### Point defects in crystals that contain tin: change in volume per atom and maximum gap near the Fermi level

This table covers 15 point defects in crystals that contain tin. Listed are change in volume per atom and maximum gap near the Fermi level, calculated at the PBE+D3(BJ) level with the unnamed plane-wave code.

```
crystal       crystal structure                                                                defect  change in volume (%)  max. gap near the Fermi level (eV)
Zr2TiSnN4Cl4               Fmm2                                            Ta-doped, cell of 36 atoms                -0.261                                 0.9
PtSnSeS3                   P3m1   I-doped, −0.8% biaxial strain in the (0001) plane, cell of 24 atoms                 2.382                                 0.6
ZnSn3O4                    I4mm                                            Al-doped, cell of 32 atoms                -1.858                                 1.2
SnSbPS6                      R3                                            In-doped, cell of 36 atoms                -0.929                                 0.7
SnO                      Pmn2_1                                             N-doped, cell of 32 atoms                -1.042                                 1.1
MgSnO2                       Cm                                             F-doped, cell of 32 atoms                 1.518                                 1.2
Sn3Se2S4                  P-3m1                                            Br-doped, cell of 36 atoms                 0.290                                 0.7
PtSnS4                    P-3m1                      11.1% In, +2% biaxial strain in the (0001) plane                -0.191                                 0.4
CdSn2O3                    C2/m                                             N-doped, cell of 36 atoms                 1.263                                 0.6
SnS2                  CdI2 type  Cl-doped, +1.6% biaxial strain in the (0001) plane, cell of 27 atoms                 1.152                                 1.1
HfSnS4                    P-3m1                                                                25% Sb                 1.322                                 0.4
ZrSnSe4                   P-3m1                                                              11.1% In                -0.059                                 0.2
Sn2Se3S                    P3m1                                                              5.56% Bi                 0.506                                 0.4
Hf2Sn2Se3S5                  Cm                                            As-doped, cell of 24 atoms                -1.563                                 0.2
SnSeS                      P3m1                                             P-doped, cell of 27 atoms                -2.824                                 0.3
```

Change in volume per atom does not follow maximum gap near the Fermi level in any clear way across this table. The largest change in volume per atom in the table belongs to I-doped PtSnSeS3 at 2.382 %, the smallest to P-doped SnSeS at -2.824 %.